## Effective electron mass, band gap and effective hole mass of crystals that contain oxygen

For 8 crystals that contain oxygen, the effective electron mass, band gap and effective hole mass were obtained from PBE calculations carried out with FLEUR, and the results are collected in the following table. The crystal structures used in these calculations had previously been relaxed with r2SCAN. Such calculations leave open whether every crystal listed can be made. Some exist only on paper.

```
crystal     structure  electron mass (mₑ)  band gap (eV)  hole mass (mₑ)
La2AlBiO6        C2/m               1.189            2.4            2.02
La2LuAlO6        C2/m               1.204            3.8            1.37
BaSrZrTiO6      F-43m               0.623            2.4            1.32
Sr2ZrPbO6       Fm-3m               0.381            2.7            1.09
SrO         rock salt               0.520            3.3            0.86
LiNbO2       P6_3/mmc               1.760            1.7            0.66
NaBiSO         I4_1md               0.347            0.4            0.30
NaBiO2       I4_1/amd               0.262            1.0            0.23
```

Among the crystals in the table, La2LuAlO6 has the largest band gap, at 3.8 eV, while NaBiSO has the smallest, at 0.4 eV. As a rule, those crystals whose band gap is larger also have an effective hole mass that is larger. An exception is SrO compared with La2AlBiO6. Its band gap is larger: 3.3 eV versus 2.4 eV. Its effective hole mass is smaller: 0.86 mₑ versus 2.02 mₑ. The 3 crystals that contain bismuth have a mean band gap of 1.3 eV, compared with 2.8 eV for the others.